### Density of states near the Fermi level and work function of films with (110) faces

The table below gives density of states near the Fermi level and work function for 10 films with (110) faces. All values were obtained from PBE calculations carried out in SIESTA. The geometries were taken from a preceding relaxation with LDA.

```
crystal        crystal structure                     film  DOS within 0.2 eV of the Fermi level (states/eV per atom)  work function (eV)
HgPd(110)                      –  11 Å, Hg at the surface                                                        0.4                 3.9
AlAu2(110)                I4/mmm                    4.7 Å                                                        0.4                 4.8
TiNiCu(110)                 I4mm                    8.7 Å                                                        0.6                 4.3
Fe3NiB2(110)                Fmm2                    7.0 Å                                                        0.6                 4.3
MnCo2Si(110)             Heusler                    7.8 Å                                                        0.7                 4.6
Mo(110)                      bcc                   11.0 Å                                                        0.8                 4.2
FeCoNiPt(110)               P4mm                    3.7 Å                                                        1.0                 4.8
Fe2CoNi(110)              P4/mmm                    6.8 Å                                                        1.1                 4.3
Ru(110)                      fcc                   13.2 Å                                                        1.1                 4.1
MnIr(110)                 P4/mmm                    3.7 Å                                                        1.5                 4.7
```

No systematic connection between the density of states near the Fermi level and the work function is apparent in these results.